**Calculated maximum atomic spin moment and maximum gap near the Fermi level for point defects in crystals that contain oxygen**

Listed are 16 point defects in crystals that contain oxygen. For each, maximum atomic spin moment and maximum gap near the Fermi level were calculated with WC, using SIESTA. Before the property calculations, each structure was relaxed with PBEsol.

```
crystal	crystal structure	defect	max. spin moment of an atom (μB)	max. gap near the Fermi level (eV)
BaSrTi2O6	R3m	Ti vacancy (site 2 of 2), cell of 29 atoms	0.813	0.996
MgZnO2	I-42d	Mg vacancy, +0.75% biaxial strain in the (001) plane, cell of 31 atoms	0.415	1.719
HfTi2VO8	P2/m	Li interstitial, cell of 25 atoms	1.339	1.195
MgO	rock salt	Cu-doped, cell of 32 atoms	0.582	3.001
LiAlO2	P4_12_12	Sn-doped, cell of 32 atoms	0.258	2.874
Ga2O3	R-3c	Ga vacancy, cell of 39 atoms	0.433	2.454
Ba2HfTiO6	Pmm2	16.7% N	0.635	1.034
MgSnO2	P2_1/m	Ga-doped, cell of 32 atoms	0.462	0.525
LuAl3O6	R3	Al vacancy (site 2 of 3), cell of 39 atoms	0.381	4.981
Mg3Zn2O5	C2/m	Au-doped, cell of 30 atoms	0.446	0.807
GeNi2O4	spinel	H interstitial, cell of 29 atoms	1.514	0.434
ScAlO3	R3	Ti-doped, cell of 40 atoms	0.723	3.725
Fe2Se3O9	P6_3/m	H interstitial, cell of 29 atoms	3.880	0.246
LiMnO2	Fddd	H interstitial, cell of 33 atoms	4.222	0.510
HfSi3O8	C2/m	6.25% N	0.613	2.491
Hf2TiVO8	Pm	P-doped, cell of 24 atoms	0.859	0.749
```

The largest maximum gap near the Fermi level in the table is that of the Al vacancy in LuAl3O6 (4.981 eV), the smallest that of the H interstitial in Fe2Se3O9 (0.246 eV). A larger maximum atomic spin moment mostly goes with a smaller maximum gap near the Fermi level. The Li interstitial in HfTi2VO8 departs from the tendency relative to Ga-doped MgSnO2: maximum atomic spin moment 1.339 μB against 0.462 μB, maximum gap near the Fermi level 1.195 eV against 0.525 eV. Its maximum gap near the Fermi level is thus larger although its maximum atomic spin moment is larger. For the 3 entries that contain aluminium, the mean maximum gap near the Fermi level is 3.860 eV. It is 1.243 eV for all other entries.